Calculated values of maximum atomic spin moments, crystals of three elements

The table lists the maximum atomic spin moments of 11 crystals of three elements, calculated with LDA in VASP 6.6.1. The crystal structures were relaxed with rVV10 before these calculations. Unlike the other columns, the mean atomic mass follows from the formula alone.

```
crystal  structure  mean atomic mass (u)  max. spin moment of an atom (μB)
TiFeI6          R3                   108                              3.33
ZrMoS4        P2/m                    53                              0.00
TiPbCl6       Pmma                    58                              0.23
MnPbCl6       Pmma                    59                              3.65
Mn2PI         P3m1                    67                              3.48
CrPS4         C2/m                    35                              2.77
V3Se2S4      P-3m1                    49                              0.38
ReMoTe4      P-6m2                   132                              0.00
Co2CCl2      P-3m1                    40                              0.58
NiPS4         C2/m                    36                              0.00
ReMoSe4      P-6m2                   100                              0.00
```

In this set, the mean atomic mass does not follow the maximum atomic spin moment in any clear way. Crystals that contain molybdenum, 3 in total, average 0.00 μB in maximum atomic spin moment, compared with 1.80 μB for the remaining ones.